### Exercise: comparing density, mean nearest-neighbour distance and Fermi velocity across crystals that contain carbon

In this exercise we look at 17 crystals that contain carbon. For each one, the density, mean nearest-neighbour distance and Fermi velocity were calculated with PBE, using VASP.

```
crystal           density (g/cm³)  mean nearest-neighbour distance (Å)  mean Fermi velocity (×10⁵ m/s)
GaBC (P-6m2)                4.671                               1.9759                             7.4
TiTaC2 (P-6m2)              8.269                               2.1186                             5.8
NbTlGeC (R3m)               7.305                               2.4485                             5.7
TiTaC2 (R3m)                7.668                               2.0633                             4.8
TiNbSiC (P4/mmm)            5.484                               2.3658                             4.8
Si2GeC (P-4m2)              3.818                               2.0813                             4.7
VC (rock salt)              5.818                               2.0789                             4.6
MoSiC (I4mm)                6.261                               2.2348                             4.3
Mo2SiC (P-6m2)              7.655                               2.2977                             4.2
ScVC2 (R-3m)                4.732                               2.1524                             4.0
RuBC (P-6m2)                7.606                               1.9250                             3.9
TiVC2 (Pmmm)                5.087                               2.0934                             3.9
TiTaAlC (R3m)               7.761                               2.3250                             3.6
NbC (WC type)               7.495                               2.2758                             3.6
Ta2GeC (P-4m2)              9.762                               2.1953                             3.1
TiVC (R3m)                  5.072                               2.0487                             2.7
TiVC (P3m1)                 5.142                               2.0617                             2.1
```

The highest Fermi velocity in the table belongs to GaBC (7.4 ×10⁵ m/s). The lowest belongs to TiVC (P3m1) (2.1 ×10⁵ m/s). There is no obvious tendency linking mean nearest-neighbour distance and Fermi velocity among these crystals. The mean Fermi velocity is 3.5 ×10⁵ m/s for the 5 crystals that contain vanadium and 4.7 ×10⁵ m/s for those that do not. Compare TiTaC2 (R3m) and TiVC (P3m1). Their mean nearest-neighbour distance is nearly the same (2.0633 Å and 2.0617 Å), but their Fermi velocity differs clearly: 4.8 ×10⁵ m/s against 2.1 ×10⁵ m/s.

As always with such calculations, they do not show whether all of these crystals can be made, and some have only been studied on paper.